Formation energy and density of states near the Fermi level of crystals of three elements

The table below lists the formation energy and density of states near the Fermi level of 15 crystals of three elements, all calculated with vdW-DF-cx in SIESTA 5.4.2.

| crystal | formation energy (eV/atom) | DOS within 0.2 eV of the Fermi level (states/eV per atom) |
|---|---|---|
| Ga5Sb3As2 (R3m) | −0.1735 | 0.0 |
| As2SeO2 (I4/mmm) | −0.5861 | 0.1 |
| Si4GeC3 (P3m1) | 0.0533 | 0.2 |
| Al3Cu3Ag2 (C2/m) | −0.0742 | 0.2 |
| GePb4C3 (P3m1) | 1.2987 | 0.3 |
| HfTaC2 (R-3m) | −0.9606 | 0.3 |
| Hf3TaN4 (R-3m) | −1.9331 | 0.3 |
| NiCu4Ag2 (I4mm) | 0.0658 | 0.3 |
| NiPdGe2 (P2_1/m) | −0.3296 | 0.4 |
| MgCuO2 (P-6m2) | −1.7145 | 0.5 |
| NbMoSe4 (Cm) | −0.7754 | 0.6 |
| VMoI6 (P-31m) | −0.7385 | 0.6 |
| TiVSi2 (Cmmm) | −0.4568 | 0.6 |
| CrPC (R-3m) | 0.4308 | 0.7 |
| CrAlC (R-3m) | 0.5015 | 0.8 |

Sorting the crystals by formation energy gives no clear ordering of the density of states near the Fermi level. The mean formation energy is 0.2647 eV/atom among the 5 crystals that contain carbon and −0.6716 eV/atom among those that do not. GePb4C3 stands out with the highest formation energy, 1.2987 eV/atom, whereas the lowest value, −1.9331 eV/atom, is found for Hf3TaN4.